Computed values of band gap and ionisation energy for films that contain copper

The 6 films that contain copper in the table below are compared by their band gap and ionisation energy, which were computed with VASP at the LDA level. These calculations start from crystal structures which had been relaxed with HSE06 beforehand.

<table>
<tr><th>crystal</th><th>crystal structure</th><th>film</th><th>band gap (eV)</th><th>ionisation energy (eV)</th></tr>
<tr><td>Sr2ZnCu2S2O2(100)</td><td>I4/mmm</td><td>6.0 Å</td><td>0.2</td><td>4.130</td></tr>
<tr><td>CaCu2S2(11-20)</td><td>P-3m1</td><td>7.7 Å</td><td>1.1</td><td>4.274</td></tr>
<tr><td>AlCu2BS4(100)</td><td>I-4</td><td>7.6 Å</td><td>1.2</td><td>5.684</td></tr>
<tr><td>AlCuO2(10-10)</td><td>P6_3/mmc</td><td>12.3 Å</td><td>1.5</td><td>5.214</td></tr>
<tr><td>Cu2SiS3(100)</td><td>Cmc2_1</td><td>10.8 Å</td><td>1.7</td><td>5.440</td></tr>
<tr><td>CuBSe2(110)</td><td>I-42d</td><td>3.7 Å</td><td>1.8</td><td>5.856</td></tr>
</table>

The band gap ranges from 0.2 eV for Sr2ZnCu2S2O2(100), which has the smallest band gap, up to 1.8 eV for CuBSe2(110), which has the largest band gap. Crystals with a higher ionisation energy tend to have a larger band gap as well, although this is a general tendency and not a strict rule. Not all crystals fit this pattern, as the case of AlCu2BS4(100) and AlCuO2(10-10) shows: the ionisation energy of AlCu2BS4(100) is higher (5.684 eV against 5.214 eV), while its band gap is smaller (1.2 eV against 1.5 eV).